Below, 9 point defects in crystals that contain aluminium are listed together with their density of states near the Fermi level, change in volume per atom and substitution energy, which were obtained from PBE calculations in VASP.

| crystal | crystal structure | defect | DOS within 0.4 eV of the Fermi level (states/eV per atom) | change in volume (%) | substitution energy (eV) |
|---|---|---|---|---|---|
| Hf2Al3Cu | R-3m | In-doped, cell of 24 atoms | 0.679 | 1.630 | 1.0 |
| BaAl2P2 | P6_3/mmc | As-doped, cell of 30 atoms | 0.099 | 0.775 | 0.1 |
| TaAl5CuW | P4/mmm | Zn-doped, cell of 32 atoms | 0.299 | 0.272 | −0.5 |
| AlNi | R-3m | Fe-doped, +1.6% biaxial strain in the (0001) plane, cell of 32 atoms | 0.529 | 0.172 | 0.7 |
| TiTaAl6 | P4/mmm | Ga-doped, cell of 32 atoms | 0.307 | 0.042 | 0.1 |
| TaNb3Al12 | Pmmm | Ti-doped, cell of 32 atoms | 0.208 | −0.031 | 0.1 |
| NaAlSi | Cmme | Cu-doped, −1% biaxial strain in the (110) plane, cell of 24 atoms | 0.223 | −0.238 | 0.7 |
| Ti3AlC2 | P6_3/mmc | N-doped, cell of 48 atoms | 0.330 | −0.419 | −2.0 |
| TiAlGa | I-4m2 | Ni-doped, cell of 24 atoms | 0.464 | −1.619 | −0.3 |

The density of states near the Fermi level does not follow the substitution energy in any clear way here. All defects are neutral. Their energies are given for atoms exchanged with the pure elements.